### Table of minimum direct gap and ionisation energy for films with (100) faces

The table below gives the minimum direct gap and ionisation energy of 8 films with (100) faces, which I calculated with LAK in VASP. Structural relaxation was done separately, with PBEsol, before these runs.

```
crystal          crystal structure                    film  minimum direct gap (eV)  ionisation energy (eV)
SiGeO4(100)                 Pmn2_1                   8.4 Å                      1.8                   7.306
HfO2(100)                        –  10 Å, O at the surface                      4.6                   7.591
ZrO2(100)                 P4_2/nmc                  10.8 Å                      4.1                   6.131
LaCuSeO(100)                P4/nmm                   4.0 Å                      1.3                   4.038
GaInAs2(100)                Pmn2_1                   6.2 Å                      0.8                   5.225
Ag2GeS3(100)                Cmc2_1                  11.7 Å                      1.7                   5.864
Al6SbAs2P3(100)                 C2                   6.0 Å                      0.4                   5.457
GaInS2(100)                 Pmn2_1                   7.6 Å                      2.0                   6.037
```

HfO2(100) has the largest minimum direct gap in the table, at 4.6 eV, and Al6SbAs2P3(100) the smallest, at 0.4 eV. I see a general tendency for minimum direct gap and ionisation energy to increase together. The tendency does not hold for LaCuSeO(100) and Al6SbAs2P3(100). Although LaCuSeO(100) has the larger minimum direct gap, 1.3 eV compared with 0.4 eV, its ionisation energy of 4.038 eV is lower than the 5.457 eV of Al6SbAs2P3(100). The 4 crystals that contain oxygen have a mean minimum direct gap of 2.9 eV, against 1.2 eV for the others.